Here is a table of 7 crystals with the cubic Laves structure with their lattice parameter a and density of states near the Fermi level, all calculated with rev-vdW-DF2 in CP2K.

| crystal | a (Å) | DOS within 0.2 eV of the Fermi level (states/eV per atom) |
|---|---|---|
| CaPt2 | 7.677 | 0.71 |
| LuAl2 | 7.701 | 0.61 |
| YPt2 | 7.661 | 0.57 |
| BaPt2 | 8.042 | 0.62 |
| YAl2 | 7.864 | 0.62 |
| BaAl2 | 8.545 | 0.57 |
| CaAl2 | 8.004 | 0.47 |

Comparing the lattice parameter a with the density of states near the Fermi level across the table, no obvious trend shows up. The density of states near the Fermi level is highest for CaPt2, with 0.71 states/eV per atom, and lowest for CaAl2, with 0.47 states/eV per atom.